Crystals that contain indium: density and mean nearest-neighbour distance

In the following table, 12 crystals that contain indium are compared by their density and mean nearest-neighbour distance. These values come from calculations with PBE in CP2K. The mean atomic mass is included for comparison. It is found from the formula rather than from the calculations.

| crystal | structure | density (g/cm³) | mean atomic mass (u) | mean nearest-neighbour distance (Å) |
|---|---|---|---|---|
| AlInO3 | R32 | 5.7 | 38.0 | 1.9949 |
| AlInGeSnO6 | R3 | 5.8 | 42.9 | 1.9911 |
| MgTiIn2N4 | P-6m2 | 5.4 | 44.7 | 2.0969 |
| Ga5InSbAs5 | P3m1 | 5.1 | 80.0 | 2.5164 |
| InBSb2 | R3m | 5.7 | 92.3 | 2.4628 |
| In4Sb2PN | R3m | 5.4 | 93.5 | 2.5527 |
| GaIn2 | P-62m | 6.6 | 99.8 | 3.1381 |
| In4BiAsP2 | R3m | 5.4 | 100.6 | 2.6582 |
| LiIn2Ir | Heusler | 10.1 | 107.2 | 2.8394 |
| In2CdTe2Se2 | C2 | 5.2 | 107.9 | 2.7252 |
| InBiSb2 | P-4m2 | 5.7 | 141.8 | 2.9550 |
| In5Bi3 | I4/mcm | 8.2 | 150.1 | 3.2877 |

Among these crystals, the mean nearest-neighbour distance is largest for In5Bi3 (3.2877 Å) and smallest for AlInGeSnO6 (1.9911 Å). Crystals with a larger mean nearest-neighbour distance mostly have a higher mean atomic mass as well, although this is a tendency and not a strict rule. GaIn2 departs from this tendency: its mean nearest-neighbour distance is larger than that of In2CdTe2Se2 (3.1381 Å against 2.7252 Å), yet its mean atomic mass is lower (99.8 u against 107.9 u).